### Films with (100) faces and their work function and density of states near the Fermi level

The table lists the work function and density of states near the Fermi level of 10 films with (100) faces. We calculate all values with HISS in the unnamed plane-wave code. Before these calculations, we relax the crystal structures with r2SCAN.

```
crystal	crystal structure	film	work function (eV)	DOS within 0.2 eV of the Fermi level (states/eV per atom)
Ta8Pd(100)	I4/mmm	19.3 Å	3.8	0.7
Nb5W2(100)	I4/mmm	4.8 Å	3.6	0.6
V8N(100)	P4_2/mnm	8.6 Å	4.8	0.6
Hf2Si(100)	I4/mcm	6.5 Å	2.7	0.4
Al3Ru4Mo(100)	I4/mmm	8.5 Å	4.8	0.4
LaTiO3(100)	Pnma	8.4 Å	3.0	0.3
Sr2Cu3O5(100)	Cmmm	3.9 Å	4.5	0.3
TaMoO4(100)	Cmmm	13.9 Å	4.2	0.3
ScPd7As2(100)	I4/mmm	4.0 Å	4.4	0.3
AlAg8(100)	I4/mmm	8.5 Å	4.2	0.3
```

In this table, the density of states near the Fermi level and the work function show no clear relation.